### Crystals that contain barium: density of states near the Fermi level and maximum atomic spin moment

Calculations with PBEsol in VASP 6.6.1 provided the density of states near the Fermi level and maximum atomic spin moment of 17 crystals that contain barium, which are summarized in the table below.

\begin{tabular}{lrr}
\hline
crystal & DOS within 0.2 eV of the Fermi level (states/eV per atom) & max. spin moment of an atom (μB) \\
\hline
BaMn2Bi2 (I4/mmm) & 0.948 & 3.674 \\
Ba2MnMoO6 (P4/mmm) & 0.265 & 3.289 \\
BaFe2PbO6 (P4/mmm) & 0.243 & 2.824 \\
BaY2FeO5 (Immm) & 0.373 & 2.815 \\
Ba2TiMnSe6 (P-3m1) & 0.349 & 2.679 \\
Ba2FeHgO4 (P4/mmm) & 0.211 & 2.675 \\
Ba2CoMoO6 (P4/mmm) & 0.376 & 2.371 \\
BaCoSO (Cmcm) & 0.640 & 2.197 \\
Ba2TaVO6 (P4/mmm) & 0.282 & 1.529 \\
Ba2VSbO6 (P4/mmm) & 0.273 & 1.301 \\
BaHfCoO4 (I4mm) & 0.377 & 1.260 \\
BaMoS3 (P6\_3/mmc) & 0.415 & 1.056 \\
Ba2VSiO6 (P4/mmm) & 0.250 & 0.967 \\
BaSrHfVO6 (F-43m) & 0.323 & 0.905 \\
BaNi3O4 (Cmmm) & 0.669 & 0.699 \\
Ba2VPN4 (P4mm) & 0.261 & 0.681 \\
BaFe2Se4 (I4/m) & 0.739 & 0.567 \\
\hline
\end{tabular}

For these crystals, knowing the maximum atomic spin moment says little about the density of states near the Fermi level. The density of states near the Fermi level ranges from 0.211 states/eV per atom for Ba2FeHgO4 to 0.948 states/eV per atom for BaMn2Bi2.